This entry collects substitution energy and maximum gap near the Fermi level for 15 indium-doped crystals. None of the values is measured: I calculated all of them in VASP 6.6.1 with r2SCAN.

```
crystal      crystal structure                      defect  substitution energy (eV)  max. gap near the Fermi level (eV)
Ag2O3                     Fdd2  In-doped, cell of 30 atoms                      −3.8                                0.59
MgZnCd2TeS3                 Pm  In-doped, cell of 32 atoms                       1.2                                1.37
ZnAlGaO4                  Imma  In-doped, cell of 28 atoms                       2.4                                3.11
AlAgTe2                  I-42d  In-doped, cell of 40 atoms                       0.3                                1.51
ZnSiN2                   I-42d  In-doped, cell of 32 atoms                       3.2                                3.26
Mg5Zn2O7                  C2/m  In-doped, cell of 42 atoms                       2.7                                3.26
ZnHg2Te3                    C2  In-doped, cell of 24 atoms                       0.2                                0.30
SiGe                I2_12_12_1  In-doped, cell of 32 atoms                       0.9                                0.22
CaLiP                    P-62m  In-doped, cell of 27 atoms                       2.4                                0.86
MgGeP2                   I-42d  In-doped, cell of 40 atoms                       1.8                                1.79
BeAg2SiS4                  I-4  In-doped, cell of 40 atoms                       1.3                                2.51
Al2Ga5Sb7                 Imm2  In-doped, cell of 28 atoms                       0.0                                0.70
GaP                       R-3m  In-doped, cell of 52 atoms                       0.5                                1.02
Si3GeSn2N8                  Pm  In-doped, cell of 28 atoms                       1.6                                2.49
Si2N2O                  Cmc2_1  In-doped, cell of 40 atoms                       6.4                                4.87
```

The maximum gap near the Fermi level ranges from 0.22 eV for In-doped SiGe to 4.87 eV for In-doped Si2N2O. A larger maximum gap near the Fermi level mostly goes with a higher substitution energy in this table. The substitution energy of In-doped BeAg2SiS4 is lower than that of In-doped CaLiP (1.3 eV against 2.4 eV), even though In-doped BeAg2SiS4 has the larger maximum gap near the Fermi level (2.51 eV against 0.86 eV). The 3 crystals that contain nitrogen have a mean maximum gap near the Fermi level of 3.54 eV. The others average 1.44 eV.

Each defect is neutral, and its energy is given for exchange of atoms with the pure elements.